Below are 10 crystals of two elements with their density of states near the Fermi level, minimum optical phonon frequency and maximum zone-centre phonon frequency without LO shift, as calculated using VASP with LDA.

| crystal | DOS within 0.2 eV of the Fermi level (states/eV per atom) | min. optical phonon at Γ (cm⁻¹) | max. phonon at Γ, no LO shift (cm⁻¹) |
|---|---|---|---|
| InAg (P4/mmm) | 0.335 | 80.36 | 133 |
| In2Pt (antifluorite) | 0.372 | 142.61 | 145 |
| Ag3Hg (Cu3Au type) | 0.252 | 92.14 | 162 |
| NaIn2 (P6_3/mmc) | 0.306 | 32.15 | 168 |
| Ga2Pt (antifluorite) | 0.373 | 171.65 | 174 |
| SrAu5 (P6/mmm) | 0.377 | 43.75 | 192 |
| TiAl3 (I4/mmm) | 0.425 | 204.61 | 354 |
| NbSi (Cmmm) | 0.516 | -79.90 | 410 |
| Al2Co (Cmmm) | 0.417 | -109.86 | 479 |
| Cu2O3 (Pn-3m) | 0.817 | -134.98 | 613 |

Where density of states near the Fermi level is higher, maximum zone-centre phonon frequency without LO shift is usually higher too. One exception: InAg has the higher density of states near the Fermi level (0.335 states/eV per atom against 0.252 states/eV per atom for Ag3Hg), yet its maximum zone-centre phonon frequency without LO shift (133 cm⁻¹) is lower than that of Ag3Hg (162 cm⁻¹). Of all entries, Cu2O3 has the highest density of states near the Fermi level at 0.817 states/eV per atom, while Ag3Hg has the lowest at 0.252 states/eV per atom. Imaginary phonon frequencies are reported in this table as negative values. A structure with one or more of them is not stable in this form.